The outward shift of the neighbours and maximum shift of a host atom of 9 point defects in crystals that contain iron were determined by MACE-MPA-0 calculations in MACE and are presented below.

| crystal | crystal structure | defect | mean outward shift of neighbours (Å) | max. shift of a host atom (Å) |
|---|---|---|---|---|
| Fe2SbAsO6 | R3m | O vacancy (2-fold site), cell of 29 atoms | 0.426 | 0.866 |
| MnFe7N2 | P4/mmm | Fe-on-N antisite, cell of 40 atoms | 0.165 | 0.534 |
| La2AlFeO6 | R-3 | Fe vacancy, cell of 39 atoms | 0.116 | 0.464 |
| FeNiB | Ima2 | B-on-Ni antisite, cell of 24 atoms | −0.026 | 0.222 |
| MnIn2FeO6 | P-6m2 | O vacancy (next to 3 Fe), cell of 29 atoms | 0.138 | 0.138 |
| FeNi3B4 | Pm | Fe vacancy, cell of 31 atoms | 0.005 | 0.110 |
| ThAl8Fe4 | I4/mmm | Fe-on-Al antisite (14-fold site), cell of 26 atoms | −0.025 | 0.057 |
| FeNiP | P-62m | Fe-on-Ni antisite, cell of 27 atoms | −0.031 | 0.033 |
| Fe | fcc | Fe vacancy, cell of 26 atoms | −0.021 | 0.021 |

Crystals with a larger maximum shift of a host atom tend to have a larger outward shift of the neighbours. One departure from the trend concerns the B-on-Ni antisite in FeNiB and the Fe vacancy in FeNi3B4: the maximum shift of a host atom of the B-on-Ni antisite in FeNiB is larger (0.222 Å versus 0.110 Å), yet its outward shift of the neighbours (−0.026 Å) is smaller than that of the Fe vacancy in FeNi3B4 (0.005 Å). Averaged over the 3 crystals that contain oxygen, the outward shift of the neighbours is 0.227 Å. The other crystals average 0.011 Å.